## Calculated bulk modulus, shear modulus and mean nearest-neighbour distance for crystals of space group R3m

We calculated the bulk modulus, shear modulus and mean nearest-neighbour distance of 16 crystals of space group R3m with PET-OMat-S, using UPET. The results are shown in the table below.

\begin{tabular}{lrrr}
\hline
crystal & bulk modulus (GPa) & shear modulus (GPa) & mean nearest-neighbour distance (Å) \\
\hline
Mg3Hg2Se3S2 & 46 & 15.96 & 2.561 \\
Mg3Cd2TeS4 & 48 & 17.29 & 2.530 \\
AlIn6Sb5As2 & 41 & 19.55 & 2.743 \\
Sn4Se7S & 32 & 21.96 & 2.709 \\
In4SbAsP2 & 47 & 24.79 & 2.633 \\
Be3Cd2TeS4 & 59 & 25.22 & 2.250 \\
Al2In3SbAs4 & 50 & 26.12 & 2.600 \\
Sr3VMnO8 & 77 & 30.94 & 1.899 \\
Al2Ga3Sb2P3 & 60 & 33.75 & 2.443 \\
AlBSb2 & 62 & 36.68 & 2.409 \\
Co2PdRuSi8 & 141 & 42.86 & 2.346 \\
BeGeAsP & 72 & 47.90 & 2.257 \\
Si7Ge2C & 87 & 54.59 & 2.244 \\
GeSn2N4 & 167 & 107.11 & 2.037 \\
HfTaVC2 & 217 & 130.82 & 2.162 \\
HfTi4CN4 & 253 & 159.48 & 2.157 \\
\hline
\end{tabular}

The mean nearest-neighbour distance spans a range from 1.899 Å for Sr3VMnO8 up to 2.743 Å for AlIn6Sb5As2. These are the smallest and largest values in the table. In this table, a larger mean nearest-neighbour distance mostly comes with a lower bulk modulus. We should read this as a tendency, since not every pair of crystals follows it. We can see an exception when we compare HfTaVC2 with Sr3VMnO8. HfTaVC2 has the larger mean nearest-neighbour distance (2.162 Å against 1.899 Å), and yet its bulk modulus of 217 GPa is higher than the 77 GPa of Sr3VMnO8. Let us look at one more case that does not follow the pattern. For AlBSb2 the mean nearest-neighbour distance is 2.409 Å and for Be3Cd2TeS4 it is 2.250 Å, so AlBSb2 has the larger mean nearest-neighbour distance. Even so, its bulk modulus of 62 GPa is higher than the value of 59 GPa for Be3Cd2TeS4.